## A computational survey of minimum optical phonon frequency and mean nearest-neighbour distance in crystals of two elements

Here I report calculated minimum optical phonon frequency and mean nearest-neighbour distance for 12 crystals of two elements. All values come from PBE calculations carried out in the unnamed plane-wave code.

| crystal | min. optical phonon at Γ (cm⁻¹) | mean nearest-neighbour distance (Å) |
|---|---|---|
| SiO2 (P3_221) | 113.61 | 1.625 |
| TiO2 (P6_222) | 23.99 | 1.819 |
| SnO2 (P6_222) | −90.25 | 1.949 |
| TiC (P6_3mc) | −58.09 | 2.038 |
| Si7C (R3) | 151.29 | 2.093 |
| OsP2 (Pnnm) | 151.50 | 2.291 |
| Si7Ge5 (P3m1) | 48.18 | 2.401 |
| Ga6As (R-3m) | 42.76 | 2.454 |
| LuGa3 (Cu3Au type) | 92.00 | 2.980 |
| Li3Mg (P6_3/mmc) | 65.79 | 3.040 |
| InHg (WC type) | 32.20 | 3.211 |
| Sn3Bi2 (P-3m1) | 35.39 | 3.219 |

I find the largest mean nearest-neighbour distance for Sn3Bi2 and the smallest for SiO2, at 3.219 Å and 1.625 Å respectively. I find no clear relation between the minimum optical phonon frequency and the mean nearest-neighbour distance in this set. I report imaginary phonon frequencies in this table as negative numbers. Any such value means that the structure is not stable in the given form.